Maximum gap near the Fermi level, maximum atomic spin moment and defect formation energy of point defects in crystals that contain aluminium

Using Quantum ESPRESSO 7.5, I obtained the maximum gap near the Fermi level, maximum atomic spin moment and defect formation energy of 9 point defects in crystals that contain aluminium at the PBEsol level. These calculated values are listed in the table.

```
crystal     crystal structure                                                               defect  max. gap near the Fermi level (eV)  max. spin moment of an atom (μB)  defect formation energy (eV)
ScAl2GaO6                  Cm                           Al vacancy (site 1 of 2), cell of 29 atoms                               3.550                              0.61                         12.61
CsAlMo2O8               P-3m1                                  Al-on-Mo antisite, cell of 36 atoms                               3.273                              0.78                          5.26
AlGaO3                     Cm                           Ga vacancy (4-fold site), cell of 29 atoms                               2.998                              0.62                          9.46
Al2Ga2GeO8                 Cm                           Ga vacancy (4-fold site), cell of 25 atoms                               2.860                              0.58                          9.53
GaAl3N4                 P-42m  Ga vacancy, −3% biaxial strain in the (001) plane, cell of 31 atoms                               2.455                              0.44                          7.56
AlBN2                      Pm                                     N interstitial, cell of 33 atoms                               1.522                              0.23                          1.98
AlInCdO4                  R3m                                         In vacancy, cell of 27 atoms                               1.196                              0.35                          8.54
GaAlP2                   P3m1                  P vacancy (next to 3 Al and 1 Ga), cell of 35 atoms                               0.768                              0.09                          3.88
AlGaIn2N4                  Pc                           In vacancy (site 2 of 2), cell of 31 atoms                               0.567                              0.30                          4.99
```

I find the largest maximum atomic spin moment for the Al-on-Mo antisite in CsAlMo2O8 (0.78 μB) and the smallest maximum atomic spin moment for the P vacancy in GaAlP2 (0.09 μB). The maximum gap near the Fermi level and the maximum atomic spin moment broadly go together in this table. A larger maximum gap near the Fermi level usually comes with a larger maximum atomic spin moment.

The trend breaks down for the Al vacancy in ScAl2GaO6 relative to the Al-on-Mo antisite in CsAlMo2O8. Its maximum gap near the Fermi level is larger, at 3.550 eV against 3.273 eV, but its maximum atomic spin moment is smaller, at 0.61 μB against 0.78 μB. Splitting the table, the 5 crystals that contain oxygen average 0.59 μB in maximum atomic spin moment, while the others average 0.27 μB.

The reported defect energies apply to neutral defects and use the pure elements as the source and sink of atoms.